Mean nearest-neighbour distance and work function of films with (0001) faces

Values of mean nearest-neighbour distance and work function are given for 10 films with (0001) faces. All were obtained from PBEsol calculations performed with GPAW.

| crystal | crystal structure | film | mean nearest-neighbour distance (Å) | work function (eV) |
|---|---|---|---|---|
| Ga13C2(0001) | – | 12 Å, Ga at the surface | 2.16 | 3.8 |
| Al(0001) | P6_3/mmc | 11.7 Å | 2.84 | 4.2 |
| Zr(0001) | hcp | 10.2 Å | 3.03 | 4.3 |
| Li3Ga2(0001) | R-3m | 13.8 Å | 2.62 | 4.3 |
| TaGe2(0001) | P6_222 | 11.2 Å | 2.60 | 4.4 |
| SnSb(0001) | – | 7 Å, Sn at the surface | 2.86 | 4.4 |
| Ag(0001) | – | 10 Å, Ag at the surface | 2.85 | 4.6 |
| Ni3Sn(0001) | P6_3/mmc | 6.3 Å | 2.53 | 4.8 |
| GaMo6Sn(0001) | – | 9 Å, Ga at the surface | 2.65 | 4.9 |
| Cu(0001) | – | 10 Å, Cu at the surface | 2.52 | 4.9 |

No clear relation between the work function and the mean nearest-neighbour distance is apparent in the table. Averaged over the 3 crystals that contain tin, the work function is 4.7 eV. Over the other crystals it is 4.4 eV.